VASP calculations with r2SCAN give the density, band gap and volume per atom listed here for 9 crystals that contain oxygen. Mean atomic masses come from the formulas, not from the calculations.

```
crystal	structure	density (g/cm³)	band gap (eV)	mean atomic mass (u)	volume per atom (Å³)
NaLiCO3	C2/m	2.37	5.2	15.0	10.489
Ca3V2O8	C2/m	3.44	3.9	26.9	12.993
Na3SbO4	P-43n	3.56	3.0	31.8	14.853
Na2TeO3	Pma2	3.86	2.9	36.9	15.880
TiNb3O8	Pmmm	5.47	0.0	37.9	11.491
Cs2BaV4O12	P4/mmm	3.54	3.1	42.0	19.738
Sr2ZrPbO6	I4/m	6.59	2.8	57.0	14.351
InCuO	C2/c	5.94	0.0	64.8	18.109
TaNbW2S5O3	Cm	7.27	0.0	70.8	16.179
```

A higher mean atomic mass is mostly found in crystals whose volume per atom is larger. Compare Na3SbO4 and TiNb3O8: the volume per atom is larger for Na3SbO4 (14.853 Å³, against 11.491 Å³), but the mean atomic mass is lower (31.8 u, against 37.9 u). A further exception: Na2TeO3 has a larger volume per atom than Sr2ZrPbO6, 15.880 Å³ against 14.351 Å³, but its mean atomic mass is lower, 36.9 u against 57.0 u. Cs2BaV4O12 has the largest volume per atom in the table, 19.738 Å³, and NaLiCO3 the smallest, 10.489 Å³.